We start with 11 crystals of space group R3m. Their minimum optical phonon frequency, elastic constant C33 and elastic constant C12 were calculated with MACE-MPA-0 in MACE, and the table shows the results.

```
crystal     min. optical phonon at Γ (cm⁻¹)  C33 (GPa)  C12 (GPa)
MgHfO3                               -65.75        175     118.06
Cd2AgAuSb2                            20.61         73      56.22
Ga4SiPb                               34.47         47      34.06
LiGaAsI                               43.25         45      22.32
ScTaPd2Sn2                            67.58        165      93.76
HfTi4Al2N7                            76.71        464     146.67
Si9C                                  78.25        183      54.63
HfTi6C2N5                             82.19        476     136.77
HfTi2V2N5                             87.35        375     146.48
Ti2Nb2VN5                             94.22        355     167.19
SrMgSO                                96.42        138     160.82
```

The minimum optical phonon frequency ranges from -65.75 cm⁻¹ for MgHfO3 up to 96.42 cm⁻¹ for SrMgSO. If you sort the table by elastic constant C12, you will find that a higher elastic constant C12 generally means a higher minimum optical phonon frequency. Not every pair follows this pattern. Compare MgHfO3 and LiGaAsI: MgHfO3 has the higher elastic constant C12, 118.06 GPa to 22.32 GPa, and still its minimum optical phonon frequency, -65.75 cm⁻¹, is lower than the 43.25 cm⁻¹ of LiGaAsI. We see a further exception when ScTaPd2Sn2 is compared with Si9C. Here ScTaPd2Sn2 has the higher elastic constant C12, 93.76 GPa against 54.63 GPa for Si9C. Its minimum optical phonon frequency, however, is lower: 67.58 cm⁻¹ for ScTaPd2Sn2 and 78.25 cm⁻¹ for Si9C. The phonon frequencies in the table include negative values. By convention these represent imaginary frequencies, which indicate that this form of the structure is not stable.